8 crystals that contain nickel were calculated with PBEsol in the unnamed plane-wave code. The table gives their mean nearest-neighbour distance, density, formation energy and maximum atomic spin moment.

```
crystal           structure  mean nearest-neighbour distance (Å)  density (g/cm³)  formation energy (eV/atom)  max. spin moment of an atom (μB)
Co3NiCu8Ag4            P3m1                               2.5194             9.69                       0.224                               1.7
Fe4CoNi2Pd             Amm2                               2.4793             9.16                       0.045                               2.6
Fe2Ni2Pt               R-3m                               2.4798            11.74                       0.018                               2.7
NiMoSi         half-Heusler                               2.3989             7.14                      -0.009                               0.7
CoNiPt4              P4/mmm                               2.5943            18.24                      -0.077                               2.0
Fe3Ni8Pt               C2/m                               2.4660            10.37                      -0.094                               2.9
MnCoNi4Pt2Mo8        I4/mmm                               2.6008            11.77                      -0.095                               1.0
Ti4Co5Ni             P4/mmm                               2.4836             7.47                      -0.323                               0.4
```

- As a rule, the entries with larger mean nearest-neighbour distances also show higher densities.
- The trend breaks for Ti4Co5Ni and Fe3Ni8Pt. Although the mean nearest-neighbour distance of Ti4Co5Ni is larger, at 2.4836 Å against 2.4660 Å, its density of 7.47 g/cm³ is lower than the 10.37 g/cm³ of Fe3Ni8Pt.
- Similar mean nearest-neighbour distance does not mean similar density: CoNiPt4 and MnCoNi4Pt2Mo8 have 2.5943 Å and 2.6008 Å, yet 18.24 g/cm³ and 11.77 g/cm³.